### Crystals of space group I4/mmm and their calculated densities

Using VASP 6.6.1 at the PBE+D3(BJ) level, the densities were computed for 8 crystals of space group I4/mmm, and the table below reports them. No calculation is needed for the mean atomic mass, since it follows from the formula alone.

| crystal | mean atomic mass (u) | density (g/cm³) |
|---|---|---|
| YNi2P2 | 54 | 6.5 |
| Se3Br | 79 | 5.2 |
| Br | 80 | 4.6 |
| WSi2 | 80 | 10.0 |
| SrPd2As2 | 90 | 7.7 |
| In | 115 | 7.3 |
| PbSe | 143 | 8.2 |
| Hg | 201 | 12.9 |

In general, a higher density goes along with a higher mean atomic mass in these crystals, with some exceptions. A counterexample appears with WSi2 and In: with 10.0 g/cm³ against 7.3 g/cm³, WSi2 has the higher density, and still its mean atomic mass is lower, at 80 u compared with 115 u.

The atoms of In are heavier than those of WSi2, yet In is less dense. The reason lies in the volume, since each atom occupies 26.09 Å³ in In and only 13.26 Å³ in WSi2, and density follows from mass divided by volume per atom. Among all entries, Hg shows the highest density and Br the lowest density, with values of 12.9 g/cm³ and 4.6 g/cm³ respectively.